# Table of band gaps for crystals that contain aluminium

Listed here are 12 crystals that contain aluminium with their band gaps. The values come from calculations with revPBE, run in Quantum ESPRESSO. The geometries used here come from an earlier relaxation with PBEsol. Mean atomic masses in the table come directly from the formulas, not from the calculations.

| crystal | band gap (eV) | mean atomic mass (u) |
|---|---|---|
| Al2NiCuPt (P3m1) | 0.0 | 74.3 |
| AlBSbN (Pmm2) | 0.0 | 43.4 |
| LaAl2Pd2 (P4/nmm) | 0.0 | 81.1 |
| Al2CoW (P4/mmm) | 0.0 | 74.2 |
| AlInCu2O4 (P2/m) | 1.1 | 41.6 |
| Al4AsP3 (R3m) | 1.4 | 34.5 |
| AlCuO2 (P6_3/mmc) | 2.0 | 30.6 |
| BaHfAl2O6 (R32) | 3.4 | 46.6 |
| AlGaO3 (P2_1) | 3.6 | 28.9 |
| La2ScAlO6 (I4/m) | 3.6 | 44.6 |
| LaYAl2O6 (R32) | 4.7 | 37.8 |
| AlHO2 (Pnma) | 6.2 | 15.0 |

In most cases, a crystal whose mean atomic mass is higher has a smaller band gap. Compared with Al4AsP3, La2ScAlO6 has a higher mean atomic mass, 44.6 u against 34.5 u. Even so, its band gap of 3.6 eV is larger than that of Al4AsP3, 1.4 eV. A mean band gap of 3.5 eV holds for the 7 crystals that contain oxygen. For the remaining crystals it is 0.3 eV. Compared with measurements, band gaps from revPBE are usually too small. As with all calculations of this kind, the results do not show whether each crystal can be made, and some exist only on paper.